## Table of band gap, bulk modulus and mean nearest-neighbour distance for crystals that contain gallium

This section reports band gap, bulk modulus and mean nearest-neighbour distance of 7 crystals that contain gallium, computed with HSE12s in the unnamed plane-wave code. The mean atomic mass requires no calculation beyond the formula of each crystal.

<table>
<tr><th>crystal</th><th>structure</th><th>band gap (eV)</th><th>mean atomic mass (u)</th><th>bulk modulus (GPa)</th><th>mean nearest-neighbour distance (Å)</th></tr>
<tr><td>GaCu7</td><td>Fm-3m</td><td>0.0</td><td>64.32</td><td>117.0</td><td>2.60</td></tr>
<tr><td>AlGaAu2O4</td><td>R-3m</td><td>1.6</td><td>69.33</td><td>193.7</td><td>1.98</td></tr>
<tr><td>Ga2Cu2Te3S</td><td>C2</td><td>1.7</td><td>85.17</td><td>55.5</td><td>2.44</td></tr>
<tr><td>GaCuTeS</td><td>Cc</td><td>1.9</td><td>73.23</td><td>61.6</td><td>2.39</td></tr>
<tr><td>Ga2Cu2TeS3</td><td>C2</td><td>2.1</td><td>61.29</td><td>67.6</td><td>2.35</td></tr>
<tr><td>AlGaAg2O4</td><td>R-3m</td><td>2.7</td><td>47.06</td><td>170.6</td><td>1.99</td></tr>
<tr><td>AlGaCu2O4</td><td>R-3m</td><td>3.3</td><td>35.97</td><td>184.1</td><td>1.87</td></tr>
</table>

Of the crystals listed, AlGaCu2O4 has the largest band gap, at 3.3 eV, and GaCu7 the smallest, at 0.0 eV. Crystals with a larger band gap tend to have a lower mean atomic mass, though not in every case. A counterexample is Ga2Cu2Te3S against GaCu7: its band gap is larger (1.7 eV against 0.0 eV), but its mean atomic mass of 85.17 u is higher than the 64.32 u of GaCu7. Replacing one element by the next one down its group reduces the band gap at every step: AlGaCu2O4 3.3 eV, AlGaAg2O4 2.7 eV, AlGaAu2O4 1.6 eV. Splitting the table by whether the crystals contain oxygen gives mean band gaps of 2.5 eV for those 3 crystals and 1.4 eV for the others.